The values in the table come from PBEsol+D3 calculations in SIESTA 5.4.2 and give the formation energy and minimum direct gap of 15 crystals that contain aluminium.

```
crystal     structure  formation energy (eV/atom)  minimum direct gap (eV)
Al2O3            R-3c                     -3.1812                    6.035
AlGaIn2O6       P-6m2                     -2.1401                    2.020
Al3BN4          P-43m                     -1.4716                    3.220
Al6PN5             Cm                     -1.3717                    0.666
Al2SeS         P6_3mc                     -0.8202                    2.239
Al2SeS            R3m                     -0.8198                    2.358
Al2CS            P3m1                     -0.5384                    2.242
Al3As2P         I-4m2                     -0.4809                    1.751
Al5InAs6         P31m                     -0.4067                    1.587
AlGa3As2P2       Amm2                     -0.3907                    1.310
AlInAsP           R3m                     -0.3384                    1.395
Al3SbAsP         P3m1                     -0.3176                    0.693
AlIn4AsP4          Cm                     -0.2625                    0.872
Al4Sb3As        I-42m                     -0.1861                    1.052
AlGaIn2Sb4       Pmm2                     -0.0837                    0.179
```

The minimum direct gap ranges from 0.179 eV for AlGaIn2Sb4 to 6.035 eV for Al2O3. Where the formation energy is higher, the minimum direct gap is mostly smaller. The tendency does not hold for Al5InAs6 and Al6PN5. With -0.4067 eV/atom against -1.3717 eV/atom, Al5InAs6 has the higher formation energy, yet its minimum direct gap is larger: 1.587 eV against 0.666 eV.